For 16 crystals that contain sulfur I computed the minimum direct gaps with TASK in GPAW 26.7.0, and the results are collected in the table below. Before these calculations, all structures had been relaxed with HSE06. The mean atomic mass column comes straight from the chemical formula rather than from the calculations.

```
crystal	structure	minimum direct gap (eV)	mean atomic mass (u)
CuAgHgSiS4	I-4	1.085	66.04
CuBiS2	I-42d	1.147	84.16
SnS2	Fd-3m	2.199	60.94
MgS	rock salt	6.465	28.18
MgS	zinc blende	5.975	28.18
GaCuS2	I-42d	1.820	49.35
MgS	wurtzite	6.019	28.18
Au2SiPbS4	I222	2.688	94.68
YInS2	R3m	2.899	66.96
CaS	P6_3/mmc	4.756	36.07
ScCuS2	I-42d	1.829	43.16
MgZn2CdS4	I-42m	3.747	49.46
Zn2InCuS4	I-42m	1.839	54.67
SnS	Cmcm	1.662	75.38
CuInS2	I-42d	0.919	60.62
SnPb5S6	C2/m	1.055	112.26
```

The mean atomic mass and the minimum direct gap broadly run against each other here: where the first is higher, the second is usually smaller. One pair that goes against the trend is Au2SiPbS4 and CuInS2. The mean atomic mass is 94.68 u for Au2SiPbS4 and 60.62 u for CuInS2, while the minimum direct gap is 2.688 eV and 0.919 eV, so the minimum direct gap of Au2SiPbS4 is larger despite its higher mean atomic mass. Averaged over the 4 entries that contain magnesium, the minimum direct gap is 5.551 eV, while the remaining crystals average 1.992 eV. Of all the entries, MgS (rock salt) shows the largest minimum direct gap (6.465 eV) and CuInS2 the smallest (0.919 eV).